Using GPAW 26.7.0 at the PBEsol level, I obtained the work function, density of states near the Fermi level and surface energy for 6 films that contain titanium, as tabulated below.

```
crystal           crystal structure    film  work function (eV)  DOS within 0.2 eV of the Fermi level (states/eV per atom)  surface energy (J/m²)
Hf2TiC3(001)                   Immm   4.8 Å                3.57                                                        0.4                    3.9
TiNb(100)                      Cmmm   4.8 Å                3.61                                                        1.5                    2.1
Ti4AlCdC2(11-20)              P-6m2   4.6 Å                3.70                                                        0.9                    2.5
Ti2MoSi6(001)                  C222  13.0 Å                3.74                                                        0.6                    2.2
Hf2TiNbC4(010)                 C2/m   4.8 Å                3.83                                                        0.5                    3.9
TiSi(010)                      Pnma   7.3 Å                4.01                                                        0.7                    2.2
```

In terms of density of states near the Fermi level, TiNb(100) (1.5 states/eV per atom) and Hf2TiC3(001) (0.4 states/eV per atom) mark the two ends of the set. Across the table, the density of states near the Fermi level and the surface energy broadly move in opposite directions.

Compare Ti4AlCdC2(11-20) and Ti2MoSi6(001). The density of states near the Fermi level of Ti4AlCdC2(11-20) is higher (0.9 states/eV per atom against 0.6 states/eV per atom), but its surface energy is higher (2.5 J/m² against 2.2 J/m²), contrary to the tendency. The mean density of states near the Fermi level is 0.6 states/eV per atom for the 3 crystals that contain carbon and 0.9 states/eV per atom for those that do not.